Survey of elastic constant C13, Poisson's ratio and mean nearest-neighbour distance across crystals of space group R-3m

The elastic constant C13, Poisson's ratio and mean nearest-neighbour distance tabulated here were calculated for 15 crystals of space group R-3m. The calculations used PET-OMat-S and were run in UPET 0.3.1.

| crystal | C13 (GPa) | Poisson's ratio | mean nearest-neighbour distance (Å) |
|---|---|---|---|
| Nb2Ru3N5 | 240.49 | 0.39 | 2.1338 |
| RuMoN2 | 183.81 | 0.35 | 2.1540 |
| Zr4VN5 | 171.69 | 0.27 | 2.2413 |
| Rh4SiAs | 165.65 | 0.35 | 2.4408 |
| CoRu3Si8 | 152.68 | 0.40 | 2.3987 |
| Zr2VMn4W | 143.53 | 0.33 | 2.6323 |
| Ta2Nb2WSi5 | 139.08 | 0.36 | 2.5558 |
| TiTaSi2 | 118.07 | 0.37 | 2.5491 |
| Ti3Co4Ag | 113.25 | 0.36 | 2.4709 |
| PdPtSi4 | 92.20 | 0.40 | 2.5140 |
| Co2Ni4Pd | 87.33 | 0.28 | 2.4731 |
| NiAg | 83.98 | 0.33 | 2.7075 |
| AuIrSe2 | 70.64 | 0.36 | 2.4614 |
| Na3Ag3As2 | 19.61 | 0.35 | 2.7998 |
| Mg | 15.62 | 0.25 | 3.1698 |

On balance, a higher elastic constant C13 goes with a smaller mean nearest-neighbour distance in this set. An exception is Zr2VMn4W compared with AuIrSe2: although the elastic constant C13 of Zr2VMn4W is higher (143.53 GPa against 70.64 GPa), its mean nearest-neighbour distance is larger (2.6323 Å against 2.4614 Å).